Using MACE 0.3.16 with MACE-MPA-0+D3(BJ), we calculated the mean nearest-neighbour distance and density of 11 crystals of space group C2/m that contain phosphorus, and the results are collected in the table. Mean atomic mass is not a calculated result but follows from the chemical formula.

```
crystal       mean nearest-neighbour distance (Å)  density (g/cm³)  mean atomic mass (u)
Mg2P2O7                                      1.63              3.1                  20.2
CuPH2O2                                      1.57              3.1                  21.4
P2TeO8                                       1.58              3.8                  28.9
BaMoP2O8                                     1.69              4.1                  35.3
Ba2MoSnP4O16                                 1.69              4.2                  36.2
Cd2P2O7                                      1.67              4.7                  36.3
NiPS3                                        2.12              3.4                  37.2
GeP                                          2.36              4.2                  51.8
Ge3As2P                                      2.40              5.0                  66.5
TaAsP                                        2.54              9.5                  95.6
Bi4PClO4                                     2.39              8.4                  96.6
```

- Mean atomic mass and mean nearest-neighbour distance tend to rise together here: where the mean atomic mass is higher, the mean nearest-neighbour distance is usually larger too.
- For Cd2P2O7 (mean atomic mass 36.3 u, mean nearest-neighbour distance 1.67 Å) and BaMoP2O8 (mean atomic mass 35.3 u, mean nearest-neighbour distance 1.69 Å), the tendency fails: the higher mean atomic mass belongs to Cd2P2O7, yet its mean nearest-neighbour distance is smaller.
- TaAsP has the largest mean nearest-neighbour distance in the table, at 2.54 Å, and CuPH2O2 the smallest, at 1.57 Å.